**Formation energy, mean nearest-neighbour distance and minimum optical phonon frequency of crystals of three elements**

Each row is one of 17 crystals of three elements. The formation energy, mean nearest-neighbour distance and minimum optical phonon frequency come from calculations with MACE-MPA-0. The program was MACE.

\begin{tabular}{lrrrr}
\hline
crystal & structure & formation energy (eV/atom) & mean nearest-neighbour distance (Å) & min. optical phonon at Γ (cm⁻¹) \\
\hline
Lu4Y2O9 & R3 & -3.7263 & 2.224 & 90 \\
Si3SnO8 & P1 & -2.5581 & 1.658 & 62 \\
LuAuO2 & P6\_3/mmc & -2.4381 & 2.085 & 35 \\
Sc5InN6 & P-6m2 & -1.5240 & 2.158 & 104 \\
Sn2As2O7 & P2\_1/c & -1.4074 & 1.791 & -104 \\
Zr2SiN3 & P-3m1 & -1.0661 & 2.142 & 125 \\
ZnSnCl6 & R-3 & -1.0198 & 2.491 & 51 \\
Mg2AsBr & R-3m & -0.9226 & 2.763 & -41 \\
MgZn5Se6 & R3 & -0.8073 & 2.498 & 52 \\
TaNb2P3 & Immm & -0.5541 & 2.463 & -82 \\
NbV2C3 & P-3m1 & -0.4443 & 2.115 & 154 \\
In2TeSe & Fmmm & -0.3781 & 2.930 & -29 \\
Al2Co3Au3 & Fmmm & -0.0866 & 2.715 & -50 \\
BeAu4Se6 & R-3m & -0.0409 & 2.535 & -98 \\
AlCoCu2 & P4/mmm & -0.0108 & 2.501 & 154 \\
Ni3Ag3Sn2 & Amm2 & 0.0473 & 2.704 & 44 \\
Ni8PtRu3 & C2/m & 0.1353 & 2.547 & 82 \\
\hline
\end{tabular}

- Of all the crystals here, In2TeSe has the largest mean nearest-neighbour distance: 2.930 Å. At the other end sits Si3SnO8, with 1.658 Å.
- On the whole, a crystal with a larger mean nearest-neighbour distance also has a higher formation energy. This is a tendency, not a law.
- Mg2AsBr and AlCoCu2 break the pattern. With 2.763 Å against 2.501 Å, Mg2AsBr has the larger mean nearest-neighbour distance. Its formation energy of -0.9226 eV/atom is lower than the -0.0108 eV/atom of AlCoCu2.
- Compare LuAuO2 and NbV2C3. The mean nearest-neighbour distance is nearly equal, 2.085 Å against 2.115 Å, but the formation energy is not: -2.4381 eV/atom for LuAuO2, -0.4443 eV/atom for NbV2C3.

Some frequencies in the table are negative. By convention these are imaginary frequencies. Where one appears, the structure is not stable in this form.